Computed mean nearest-neighbour distance, surface energy, work function and density of states near the Fermi level of films that contain molybdenum

The values in the table were obtained from PBEsol calculations in VASP and cover the mean nearest-neighbour distance, surface energy, work function and density of states near the Fermi level of 12 films that contain molybdenum.

| crystal | crystal structure | film | mean nearest-neighbour distance (Å) | surface energy (J/m²) | work function (eV) | DOS within 0.2 eV of the Fermi level (states/eV per atom) |
|---|---|---|---|---|---|---|
| WMo(010) | Cmme | 4.4 Å | 2.56 | 3.18 | 4.57 | 0.980 |
| Ta2Co9Mo(0001) | R-3m | 6.1 Å | 2.46 | 3.11 | 5.05 | 1.559 |
| NiMo(110) | P4/mmm | 5.5 Å | 2.53 | 2.99 | 4.34 | 1.244 |
| TaMo(110) | CsCl type | 4.5 Å | 2.64 | 2.97 | 4.61 | 1.323 |
| Ta2WMo(010) | Immm | 4.6 Å | 2.65 | 2.93 | 4.75 | 1.244 |
| MoSi2(100) | I4/mmm | 4.8 Å | 2.54 | 2.87 | 4.82 | 0.846 |
| WMoSi4(110) | P4/mmm | 9.0 Å | 2.53 | 2.49 | 4.38 | 0.455 |
| WMo3N2(100) | Imm2 | 4.2 Å | 2.08 | 2.30 | 3.96 | 0.915 |
| LiMoO2(11-20) | R-3m | 4.1 Å | 2.01 | 1.93 | 3.05 | 0.496 |
| ZrMoN2(11-20) | P-6m2 | 7.5 Å | 2.09 | 1.84 | 3.77 | 0.715 |
| TiMoSi3Ge(100) | C2 | 4.1 Å | 2.52 | 1.80 | 4.67 | 0.508 |
| TaMo2SbN2(110) | P4mm | 6.5 Å | 2.07 | 1.18 | 4.58 | 0.495 |

Of the crystals in the table, WMo(010) had the highest surface energy, at 3.18 J/m², and TaMo2SbN2(110) the lowest surface energy, at 1.18 J/m². Crystals with a higher surface energy mostly had a higher density of states near the Fermi level as well.

The tendency did not hold for WMo(010) and TaMo(110). Although the surface energy of WMo(010) was higher (3.18 J/m², compared with 2.97 J/m²), its density of states near the Fermi level came out lower (0.980 states/eV per atom, compared with 1.323 states/eV per atom). We compared the 3 crystals that contain nitrogen with the rest: their mean surface energy was 1.77 J/m², compared with 2.70 J/m² for the others.